## Crystals of the CsCl type: calculated net spin moment per atom, elastic constant C11, degree of spin polarisation near the Fermi level and transverse speed of sound

Using VASP at the r2SCAN level, I obtained the net spin moment per atom, elastic constant C11, degree of spin polarisation near the Fermi level and transverse speed of sound for 6 crystals of the CsCl type, as tabulated below.

```
crystal  net moment per atom (μB)  C11 (GPa)  degree of spin polarisation (%)  transverse speed of sound (km/s)
FeRh                         2.19     302.10                               81                               2.9
MnCo                         2.03     316.68                               82                               3.7
CoSn                         0.50     211.41                               41                               1.3
HfCo                         0.49     274.64                               63                               2.6
TiCu                         0.48     171.54                               11                               2.7
TiCo                         0.45     273.93                               66                               3.6
```

I find the highest elastic constant C11 for MnCo and the lowest for TiCu, at 316.68 GPa and 171.54 GPa respectively. A higher elastic constant C11 mostly goes along with a higher degree of spin polarisation near the Fermi level in this set. An exception: HfCo has a higher elastic constant C11 than TiCo (274.64 GPa against 273.93 GPa), yet its degree of spin polarisation near the Fermi level of 63 % is lower than the 66 % of TiCo.